Here we have 17 crystals of space group Pm. Their bulk modulus, Debye temperature and estimated Vickers hardness were computed with PET-MAD-S 1.6, using UPET. The mean atomic mass column is not a result of the calculations but follows from the formula. Calculations of this kind don't tell us whether all of these crystals can be made. Some of them exist only on paper.

```json
[
  {"crystal": "Al2GaIn2B3P8", "bulk modulus (GPa)": 95.39, "elastic Debye temperature (K)": 515, "mean atomic mass (u)": 40, "estimated Vickers hardness (GPa)": 9.2},
  {"crystal": "Ga6Sb3AsP2", "bulk modulus (GPa)": 58.94, "elastic Debye temperature (K)": 302, "mean atomic mass (u)": 77, "estimated Vickers hardness (GPa)": 5.5},
  {"crystal": "Al3GaSbAs3", "bulk modulus (GPa)": 62.49, "elastic Debye temperature (K)": 336, "mean atomic mass (u)": 62, "estimated Vickers hardness (GPa)": 5.5},
  {"crystal": "Al4Ga2In2As5N3", "bulk modulus (GPa)": 89.68, "elastic Debye temperature (K)": 385, "mean atomic mass (u)": 56, "estimated Vickers hardness (GPa)": 7.1},
  {"crystal": "Si5SnN8", "bulk modulus (GPa)": 190.17, "elastic Debye temperature (K)": 731, "mean atomic mass (u)": 27, "estimated Vickers hardness (GPa)": 14.4},
  {"crystal": "Si2SnN4", "bulk modulus (GPa)": 154.28, "elastic Debye temperature (K)": 607, "mean atomic mass (u)": 33, "estimated Vickers hardness (GPa)": 12.1},
  {"crystal": "Si11Sn5", "bulk modulus (GPa)": 67.02, "elastic Debye temperature (K)": 358, "mean atomic mass (u)": 56, "estimated Vickers hardness (GPa)": 5.7},
  {"crystal": "Al3GaP4", "bulk modulus (GPa)": 81.26, "elastic Debye temperature (K)": 504, "mean atomic mass (u)": 34, "estimated Vickers hardness (GPa)": 7.3},
  {"crystal": "Al3GaSb3As", "bulk modulus (GPa)": 54.93, "elastic Debye temperature (K)": 287, "mean atomic mass (u)": 74, "estimated Vickers hardness (GPa)": 4.6},
  {"crystal": "AlGaIn2P4", "bulk modulus (GPa)": 72.07, "elastic Debye temperature (K)": 359, "mean atomic mass (u)": 56, "estimated Vickers hardness (GPa)": 5.8},
  {"crystal": "Al2GaInN4", "bulk modulus (GPa)": 185.46, "elastic Debye temperature (K)": 647, "mean atomic mass (u)": 37, "estimated Vickers hardness (GPa)": 15.4},
  {"crystal": "SiGeSnN4", "bulk modulus (GPa)": 148.78, "elastic Debye temperature (K)": 518, "mean atomic mass (u)": 39, "estimated Vickers hardness (GPa)": 10.2},
  {"crystal": "Al2Ga3InN6", "bulk modulus (GPa)": 188.22, "elastic Debye temperature (K)": 639, "mean atomic mass (u)": 38, "estimated Vickers hardness (GPa)": 15.9},
  {"crystal": "Ga6Sb3As2P", "bulk modulus (GPa)": 57.39, "elastic Debye temperature (K)": 296, "mean atomic mass (u)": 80, "estimated Vickers hardness (GPa)": 5.5},
  {"crystal": "Si5Ge7", "bulk modulus (GPa)": 74.36, "elastic Debye temperature (K)": 394, "mean atomic mass (u)": 54, "estimated Vickers hardness (GPa)": 6.9},
  {"crystal": "Al5InSb2As4", "bulk modulus (GPa)": 58.97, "elastic Debye temperature (K)": 307, "mean atomic mass (u)": 66, "estimated Vickers hardness (GPa)": 4.8},
  {"crystal": "Al5InSbAs5", "bulk modulus (GPa)": 61.52, "elastic Debye temperature (K)": 326, "mean atomic mass (u)": 62, "estimated Vickers hardness (GPa)": 5.2}
]
```

The highest Debye temperature in the table belongs to Si5SnN8 (731 K), the lowest to Al3GaSb3As (287 K). As a rule, crystals with a higher bulk modulus here also have a higher Debye temperature, though not every pair follows it. The tendency does not hold for Al4Ga2In2As5N3 and Al3GaP4. The bulk modulus is 89.68 GPa for Al4Ga2In2As5N3 and 81.26 GPa for Al3GaP4, while the Debye temperature is 385 K and 504 K respectively, so the Debye temperature of Al4Ga2In2As5N3 is lower. Taking the 6 crystals that contain nitrogen on their own gives a mean Debye temperature of 588 K, against 362 K for the others.